This section collects effective electron mass and minimum direct gap for 10 crystals of three elements. All values are my own PBEsol results from ABINIT. The geometries come from a prior relaxation with PBE.

```
crystal,structure,electron mass (mₑ),minimum direct gap (eV)
BaTiO3,cubic perovskite,0.572,1.84
Rb2PtS2,Immm,0.694,1.71
ScInN2,P4/mmm,0.085,0.60
LiAgCl2,Pmn2_1,0.425,2.25
Ca2PbBr6,P-3m1,0.687,3.30
Ga2Ge2O7,Fd-3m,0.163,0.83
KAuTe5,Ibam,0.343,0.47
B2PN,P3m1,0.411,0.88
Zn4CdS5,I-4m2,0.147,1.54
Al2SbAs,R3m,0.079,0.34
```

Crystals with a larger minimum direct gap mostly have a larger effective electron mass as well. LiAgCl2 and Rb2PtS2 go against this: LiAgCl2 has the larger minimum direct gap of the two (2.25 eV against 1.71 eV), yet its effective electron mass is smaller (0.425 mₑ against 0.694 mₑ). Ca2PbBr6 has the largest minimum direct gap in the table, at 3.30 eV, and Al2SbAs the smallest, at 0.34 eV.